# Results for point defects in crystals that contain silicon: density of states near the Fermi level, change in volume per atom and distance to the site's neighbours

Below are the density of states near the Fermi level, change in volume per atom and distance to the site's neighbours for 14 point defects in crystals that contain silicon. I obtained every value from r2SCAN calculations run in VASP.

```
crystal,crystal structure,defect,DOS within 0.4 eV of the Fermi level (states/eV per atom),change in volume (%),mean distance to neighbours (Å)
Mo5Si3,I4/mcm,5% V,0.610,-0.7,2.495
TiSi,Cmmm,12.5% Hf,0.541,2.8,2.812
HfTaSi,Fmmm,25% Nb,0.500,0.3,3.083
ZrTaSi2,R-3m,"Hf-doped, cell of 28 atoms",0.477,-0.2,2.663
CaPd2Si2,I4/mmm,"As-doped, cell of 25 atoms",0.472,0.9,2.563
MoSiC2,P3m1,"B-doped, cell of 32 atoms",0.397,-1.9,1.772
NbSi2C3,P3m1,"B-doped, cell of 24 atoms",0.306,1.3,2.033
NbSi2,P6_222,11.1% Ta,0.298,-0.1,2.706
TiSi2,Fddd,25% V,0.293,-2.9,2.623
LaIrSi3,I4mm,"Sr-doped, cell of 25 atoms",0.283,0.1,3.281
TaSi2,P6_222,16.7% Hf,0.250,1.6,2.725
PdPtSi2,P2_1/m,25% Ge,0.248,2.3,2.661
Si3C,R3m,"Mg-doped, cell of 28 atoms",0.133,1.3,2.284
Si2Ge3Sn2C,Pmm2,12.5% Ga,0.131,-1.8,2.158
```

I find the highest density of states near the Fermi level for Mo5Si3 with 5% V, at 0.610 states/eV per atom, and the lowest density of states near the Fermi level for Si2Ge3Sn2C with 12.5% Ga, at 0.131 states/eV per atom. Knowing the distance to the site's neighbours of a crystal here tells me little about its density of states near the Fermi level. Among the crystals that contain carbon, 4 in all, the density of states near the Fermi level averages 0.242 states/eV per atom, against 0.397 states/eV per atom for the others.